## Results for crystals of space group P-3m1: density and density of states near the Fermi level

The table lists density and density of states near the Fermi level for 7 crystals of space group P-3m1, calculated with r2SCAN in VASP 6.6.1.

| crystal | density (g/cm³) | DOS within 0.2 eV of the Fermi level (states/eV per atom) |
|---|---|---|
| Rh3Mo2 | 11.3 | 1.277 |
| FeCoNi2 | 8.9 | 0.910 |
| Si2Sn | 4.0 | 0.225 |
| Ag2Pb3 | 10.4 | 0.437 |
| In3Ni2 | 8.7 | 0.320 |
| TiTa | 10.6 | 1.334 |
| ZrTaAlC | 8.2 | 0.321 |

Density ranges from 4.0 g/cm³ for Si2Sn to 11.3 g/cm³ for Rh3Mo2. Crystals with a higher density mostly have a higher density of states near the Fermi level as well. The tendency does not hold for Rh3Mo2 compared with TiTa. Although the density of Rh3Mo2 is higher (11.3 g/cm³ against 10.6 g/cm³), its density of states near the Fermi level, 1.277 states/eV per atom, is lower than the 1.334 states/eV per atom of TiTa. Ag2Pb3 and TiTa have nearly the same density (10.4 g/cm³ and 10.6 g/cm³) but clearly different densities of states near the Fermi level (0.437 states/eV per atom and 1.334 states/eV per atom).